Crystals of space group I4mm: mean nearest-neighbour distance, maximum zone-centre phonon frequency without LO shift and formation energy

None of the values below were measured. The mean nearest-neighbour distance, maximum zone-centre phonon frequency without LO shift and formation energy of these 10 crystals of space group I4mm were calculated with MACE-MPA-0 in MACE.

| crystal | mean nearest-neighbour distance (Å) | max. phonon at Γ, no LO shift (cm⁻¹) | formation energy (eV/atom) |
|---|---|---|---|
| BaPdSiGe2 | 2.723 | 255.8 | -0.5264 |
| BaSrRuO4 | 2.193 | 525.9 | -2.1691 |
| AlFeMo | 2.499 | 279.2 | -0.1929 |
| SrPb3O4 | 2.353 | 440.0 | -1.5763 |
| CoNiPd | 2.519 | 231.5 | 0.0334 |
| CaRuPbO4 | 2.099 | 627.9 | -1.6453 |
| GdInCuO4 | 2.113 | 559.0 | -1.9775 |
| RbLaIrO4 | 2.161 | 528.8 | -1.8883 |
| MgPb4Se4S | 2.864 | 249.7 | -0.6615 |
| Zr3HfSi4O4 | 2.264 | 483.3 | -1.8297 |

As a rule, the mean nearest-neighbour distance falls as the maximum zone-centre phonon frequency without LO shift rises in this table. BaPdSiGe2 and CoNiPd go against this tendency. BaPdSiGe2 has the higher maximum zone-centre phonon frequency without LO shift (255.8 cm⁻¹ against 231.5 cm⁻¹), yet its mean nearest-neighbour distance is larger than that of CoNiPd: 2.723 Å compared with 2.519 Å. Among the 6 crystals that contain oxygen, the mean maximum zone-centre phonon frequency without LO shift is 527.5 cm⁻¹. For all the others it is 254.1 cm⁻¹. CaRuPbO4 tops the list for maximum zone-centre phonon frequency without LO shift with 627.9 cm⁻¹, while CoNiPd comes last with 231.5 cm⁻¹.